Maximum atomic spin moment and maximum gap near the Fermi level for nitrogen interstitials: calculated values

The table below gives the maximum atomic spin moment and maximum gap near the Fermi level of 11 nitrogen interstitials, as calculated with PBE in CP2K. Before these calculations, the structures were relaxed with PBEsol.

\begin{tabular}{lrrrr}
\hline
crystal & crystal structure & defect & max. spin moment of an atom (μB) & max. gap near the Fermi level (eV) \\
\hline
MgGeN2 & R3m & N interstitial, cell of 29 atoms & 0.429 & 0.254 \\
GaN & wurtzite & N interstitial, cell of 37 atoms & 0.656 & 0.299 \\
ScAl2In3N6 & Cm & N interstitial, cell of 37 atoms & 0.650 & 0.501 \\
Mg4HfN4 & P-43m & N interstitial, cell of 37 atoms & 0.532 & 0.695 \\
Sc2GaIn2N5 & R3m & N interstitial, cell of 31 atoms & 0.308 & 0.777 \\
YAl4GaN6 & Cm & N interstitial, cell of 37 atoms & 0.609 & 0.948 \\
Sc2AlGaN4 & P3m1 & N interstitial, cell of 33 atoms & 0.393 & 1.183 \\
GaAlN2 & R-3m & N interstitial, cell of 33 atoms & 0.245 & 1.479 \\
Si2GeN4 & P2\_1/m & N interstitial, cell of 29 atoms & 0.879 & 1.598 \\
Al5GaN6 & P31m & N interstitial, cell of 37 atoms & 0.676 & 1.655 \\
Si3N4 & P31c & N interstitial, cell of 29 atoms & 0.526 & 2.541 \\
\hline
\end{tabular}

When the crystals are compared by maximum atomic spin moment and by maximum gap near the Fermi level, no clear connection between the two is found.